# Results for films with (11-20) faces: surface energy, band gap, electron affinity and mean nearest-neighbour distance

This table holds surface energy, band gap, electron affinity and mean nearest-neighbour distance of 10 films with (11-20) faces, all worked out by calculation in GPAW 26.7.0 with PBEsol.

```
crystal         crystal structure    film  surface energy (J/m²)  band gap (eV)  electron affinity (eV)  mean nearest-neighbour distance (Å)
BiSb(11-20)                   R3m  13.3 Å                  0.420           0.18                   4.271                                2.979
InAuSe2(11-20)                R3m   6.5 Å                  0.252           0.36                   4.596                                2.523
MgGeSe3(11-20)                R3c  13.2 Å                  0.270           0.55                   5.385                                2.411
AlBSbAs(11-20)               P3m1   3.8 Å                  0.227           0.72                   4.386                                2.157
GaInSb2(11-20)               P3m1  11.1 Å                  0.402           0.80                   3.890                                2.681
AlInAs2(11-20)               P3m1  16.6 Å                  0.559           0.97                   4.014                                2.495
AlBP2(11-20)                 P3m1   3.5 Å                  0.602           1.13                   4.454                                1.976
SnPbSeS(11-20)                R3m  12.6 Å                  0.292           1.13                   3.550                                2.696
AlInS3(11-20)                 R3c   9.4 Å                  0.539           1.35                   4.820                                2.344
AlAs(11-20)              wurtzite  16.2 Å                  0.740           1.45                   3.893                                2.443
```

- Of the crystals listed, AlAs(11-20) has the largest band gap (1.45 eV). The smallest belongs to BiSb(11-20) (0.18 eV).
- The band gap and the surface energy broadly rise together in this table.
- AlBSbAs(11-20) and BiSb(11-20) are an exception. The band gap of AlBSbAs(11-20), 0.72 eV, exceeds that of BiSb(11-20), 0.18 eV, yet the surface energy of AlBSbAs(11-20) is lower: 0.227 J/m² against 0.420 J/m².
- Mean band gap: 1.12 eV for the 5 crystals that contain aluminium, 0.60 eV for the rest.